# Computed defect formation energy, maximum shift of a host atom and outward shift of the neighbours for copper vacancies

The table below lists the defect formation energy, maximum shift of a host atom and outward shift of the neighbours of 11 copper vacancies, calculated with PBEsol in GPAW.

| crystal | crystal structure | defect | defect formation energy (eV) | max. shift of a host atom (Å) | mean outward shift of neighbours (Å) |
|---|---|---|---|---|---|
| CuIr | P4/mmm | Cu vacancy, cell of 31 atoms | 1.648 | 0.045 | -0.04 |
| Al6CuPt2 | P-3m1 | Cu vacancy, cell of 35 atoms | 1.568 | 0.037 | -0.02 |
| Cu7Ir | P4/mmm | Cu vacancy (site 3 of 4), cell of 31 atoms | 1.550 | 0.035 | -0.03 |
| ZnCu2PbS4 | I-4 | Cu vacancy (site 1 of 2), cell of 31 atoms | 1.147 | 0.081 | -0.04 |
| Al4CuPt | I422 | Cu vacancy, cell of 23 atoms | 1.070 | 0.091 | -0.03 |
| Cu2ZnSnS4 | I-42m | Cu vacancy, cell of 31 atoms | 0.790 | 0.071 | -0.07 |
| Ga2Cu2SeS3 | C2 | Cu vacancy, cell of 31 atoms | 0.732 | 0.172 | -0.10 |
| SrCuP | P6_3/mmc | Cu vacancy, cell of 23 atoms | 0.716 | 0.086 | 0.05 |
| TiAl2Cu | P4/mmm | Cu vacancy, cell of 31 atoms | 0.512 | 0.069 | -0.04 |
| Cu3Se2 | P-42_1m | Cu vacancy (7-fold site), cell of 29 atoms | 0.452 | 0.103 | -0.06 |
| MgCu2GeTe4 | I-4 | Cu vacancy (site 1 of 2), cell of 31 atoms | 0.437 | 0.141 | -0.12 |

With 0.172 Å, the maximum shift of a host atom of the Cu vacancy in Ga2Cu2SeS3 is the largest in the table. That of the Cu vacancy in Cu7Ir, 0.035 Å, is the smallest. The table shows a tendency for the maximum shift of a host atom to be smaller in crystals whose defect formation energy is higher. The trend does not hold for the Cu vacancy in Al4CuPt and the Cu vacancy in TiAl2Cu. Although the defect formation energy of the Cu vacancy in Al4CuPt is higher, at 1.070 eV compared with 0.512 eV, its maximum shift of a host atom is larger: 0.091 Å against 0.069 Å. Only neutral defects are considered, and their energies assume atoms exchanged with the pure elements.